Calculated data: Fermi velocities of 12 crystals that contain aluminium. Method: LDA. Program: FLEUR. The calculations use structures relaxed beforehand with PBEsol. Mean atomic mass does not depend on the calculations. The formula fixes it.

```
crystal,structure,mean atomic mass (u),mean Fermi velocity (×10⁵ m/s)
TiNbAlMo,F-43m,65.9,2.2
TiNbAlC,R3m,44.9,3.2
AlCoCu2,P4/mmm,53.3,3.6
AlHgO2,R-3m,64.9,3.6
AlIr,CsCl type,109.6,4.5
AlCu2Ru,F-43m,63.8,5.2
AlP,NiAs type,29.0,5.7
HfAl2,P6/mmm,77.5,5.8
TaAlCuAg,P4mm,94.8,6.4
AlNi,R-3m,42.8,6.5
AlAs,rock salt,51.0,7.5
AlAg,R-3m,67.4,10.1
```

No clear trend connects mean atomic mass with Fermi velocity for these crystals. The Fermi velocity of AlAg is 10.1 ×10⁵ m/s, the highest here. The Fermi velocity of TiNbAlMo is 2.2 ×10⁵ m/s, the lowest here.